## Reading a table of mean nearest-neighbour distance and density of states near the Fermi level for elemental crystals

Each row of the table is one of 8 elemental crystals, and the columns give the mean nearest-neighbour distance and density of states near the Fermi level. These values were obtained by calculation with HISS in the unnamed code.

```
crystal  structure  mean nearest-neighbour distance (Å)  DOS within 0.2 eV of the Fermi level (states/eV per atom)
Ti             hcp                               2.8613                                                      0.508
Ir          I4/mmm                               2.6216                                                      0.542
Ru             hcp                               2.6073                                                      0.604
Rh          I4/mmm                               2.6157                                                      0.712
Nb           Fd-3m                               2.8505                                                      0.737
Pt          I4/mmm                               2.7023                                                      0.810
Nb             hcp                               2.8564                                                      1.023
Nb             bcc                               2.8514                                                      1.215
```

Plotting mean nearest-neighbour distance against density of states near the Fermi level for these crystals would give no clear trend. Of all the crystals listed, Ti has the largest mean nearest-neighbour distance and Ru the smallest mean nearest-neighbour distance, with 2.8613 Å and 2.6073 Å.